The table lists the density of states near the Fermi level and work function of 7 films that contain copper, calculated with r2SCAN+rVV10 in VASP. The structures used here are those relaxed with PBE.

| crystal | crystal structure | film | DOS within 0.2 eV of the Fermi level (states/eV per atom) | work function (eV) |
|---|---|---|---|---|
| TiZnNiCu(110) | P4mm | 4.3 Å | 0.902 | 4.381 |
| BaCuRuAs2(100) | I-4m2 | 4.1 Å | 0.646 | 4.306 |
| CuSe2(010) | Pnnm | 12.5 Å | 0.514 | 5.304 |
| LaCu2Ge2(100) | I4/mmm | 6.4 Å | 0.514 | 4.045 |
| NiCu4(001) | C2/m | 16.3 Å | 0.453 | 4.469 |
| Al2Cu(001) | C2/m | 18.0 Å | 0.329 | 4.241 |
| Cu2GeSe3(010) | Imm2 | 5.9 Å | 0.202 | 5.018 |

The density of states near the Fermi level does not follow the work function in any evident way in this table. The work function ranges from 4.045 eV for LaCu2Ge2(100) to 5.304 eV for CuSe2(010).